Using GPAW 26.7.0 at the PBEsol level, we obtain the density of states near the Fermi level and substitution energy for 13 indium-doped crystals. The table below summarizes them.

| crystal | crystal structure | defect | DOS within 0.4 eV of the Fermi level (states/eV per atom) | substitution energy (eV) |
|---|---|---|---|---|
| Li3Mg3Ag2 | Amm2 | In-doped, cell of 32 atoms | 0.361 | -0.323 |
| BaAl4 | I4/mmm | In-doped, −1.5% biaxial strain in the (001) plane, cell of 25 atoms | 0.311 | -0.088 |
| NaZrAl4 | Pm | In-doped, cell of 24 atoms | 0.481 | 0.031 |
| Mg2Cd3Ag3 | P-6m2 | In-doped, cell of 24 atoms | 0.276 | 0.091 |
| Si3Ge4Sn | R3m | In-doped, cell of 32 atoms | 0.087 | 0.170 |
| Si4Ge3Sn | P3m1 | In-doped, cell of 32 atoms | 0.095 | 0.287 |
| HfTiGa4 | I-4m2 | In-doped, cell of 24 atoms | 0.365 | 0.629 |
| Al2Cu | P2/m | In-doped, cell of 36 atoms | 0.315 | 0.890 |
| AlNiCu | I4mm | In-doped, cell of 27 atoms | 0.440 | 1.297 |
| NbSiC2 | R3m | In-doped, cell of 28 atoms | 0.367 | 1.429 |
| CoNiSi4 | R-3m | In-doped, cell of 24 atoms | 0.223 | 1.518 |
| MgScB4 | Pmmm | In-doped, cell of 24 atoms | 0.211 | 1.833 |
| TiN | rock salt | In-doped, cell of 32 atoms | 0.371 | 5.999 |

In this table the substitution energy and the density of states near the Fermi level show no clear relation. Among these crystals, In-doped TiN has the highest substitution energy, 5.999 eV, and In-doped Li3Mg3Ag2 the lowest, -0.323 eV. The defects are neutral, and their energies refer to atoms exchanged with the pure elements.